**Crystals of three elements, calculated density, elastic constant C12, mean nearest-neighbour distance and Debye temperature**

The table holds density, elastic constant C12, mean nearest-neighbour distance and Debye temperature for 8 crystals of three elements. The values come from PBE calculations run in the unnamed plane-wave code.

| crystal | density (g/cm³) | C12 (GPa) | mean nearest-neighbour distance (Å) | elastic Debye temperature (K) |
|---|---|---|---|---|
| Li6MnCl8 (Fm-3m) | 2.26 | 20 | 2.56 | 333.79 |
| AlInP2 (P3m1) | 3.60 | 48 | 2.43 | 371.26 |
| Zr4SeS7 (R3m) | 3.80 | 21 | 2.58 | 298.29 |
| BaTiO3 (cubic perovskite) | 5.96 | 103 | 2.18 | 592.78 |
| Zr3NbO8 (I4/mmm) | 6.23 | 118 | 2.19 | 598.83 |
| BaSnO3 (cubic perovskite) | 6.93 | 76 | 2.26 | 482.38 |
| YNiSb (half-Heusler) | 6.94 | 43 | 2.76 | 336.81 |
| Hg6TeSe5 (P3m1) | 7.53 | 35 | 2.72 | 138.77 |

Elastic constant C12 ranges from 20 GPa for Li6MnCl8 to 118 GPa for Zr3NbO8. On the whole, sorting by Debye temperature also sorts by elastic constant C12, with some departures. An exception: Li6MnCl8, with Debye temperature 333.79 K, has an elastic constant C12 of 20 GPa, while Hg6TeSe5, with Debye temperature 138.77 K, has 35 GPa. So Li6MnCl8 has the higher Debye temperature, but its elastic constant C12 is lower. The 3 crystals that contain oxygen have a mean elastic constant C12 of 99 GPa, the others one of 33 GPa.